Calculations with rev-vdW-DF2 in CP2K supplied the lattice parameter a, density and formation energy for the 15 crystals of space group P3m1 that contain sulfur listed here.

```
crystal	a (Å)	density (g/cm³)	formation energy (eV/atom)
GaGe2SbS5	3.794	4.352	-0.45
ZrHfSnS6	4.497	4.909	-1.05
Ge2Se3S	3.613	5.067	-0.17
Ge2Sn2TeSe4S3	3.752	5.243	-0.21
Sn2Se3S	3.884	5.389	-0.33
MoSnSe2S2	3.472	5.543	-0.36
NbSnSe3S	3.616	5.697	-0.46
WSnSe2S2	3.452	6.633	-0.31
TiReTe2S2	3.488	6.814	-0.56
NbWSe2S2	3.322	6.846	-0.89
TaMoSe3S	3.354	7.252	-0.82
TaWTeS3	3.348	7.950	-0.85
WMoTe3S	3.479	7.998	-0.30
TaWSe2S2	3.312	8.057	-0.88
Re2SeS3	3.177	8.349	-0.35
```

As a rule, though not without exceptions, the density falls as the lattice parameter a rises. The trend fails for WMoTe3S against NbWSe2S2: WMoTe3S leads in lattice parameter a (3.479 Å against 3.322 Å), but its density is higher (7.998 g/cm³ against 6.846 g/cm³). MoSnSe2S2 and WMoTe3S have nearly the same lattice parameter a, 3.472 Å and 3.479 Å, but clearly different densities: 5.543 g/cm³ and 7.998 g/cm³.